## Screening of crystals of three elements: electron–phonon coupling constant, volume per atom, phonon-limited resistivity at 300 K and electron mean free path at 300 K

Calculations with r2SCAN in the unnamed plane-wave code provided the electron–phonon coupling constant, volume per atom, phonon-limited resistivity at 300 K and electron mean free path at 300 K of 6 crystals of three elements, which are presented in the following table.

```
crystal            electron–phonon coupling λ  volume per atom (Å³)  resistivity from phonons at 300 K (μΩ cm)  electron mean free path at 300 K (nm)
Ti2GaC (P6_3/mmc)                         0.2                 13.61                                      14.27                                   12.1
TiMoSi4 (P4/mmm)                          0.5                 13.66                                      23.16                                    8.1
TiMoC2 (P-3m1)                            0.9                 10.67                                      69.57                                    2.6
TiAl5Co (P4/mmm)                          0.2                 15.07                                      11.06                                   14.1
NbAlRu2 (P4/mmm)                          0.3                 14.59                                      13.78                                   24.9
ZrNi4Sn (F-43m)                           0.4                 13.49                                      69.70                                    4.4
```

The largest volume per atom in the table belongs to TiAl5Co, with 15.07 Å³. At the other end of the range lies TiMoC2, with 10.67 Å³. The data suggest a general tendency: where the volume per atom is larger, the electron mean free path at 300 K is usually longer too. One departure from the trend concerns TiMoSi4 and Ti2GaC. With 13.66 Å³ against 13.61 Å³, TiMoSi4 has the larger volume per atom, but its electron mean free path at 300 K (8.1 nm) is shorter than that of Ti2GaC (12.1 nm).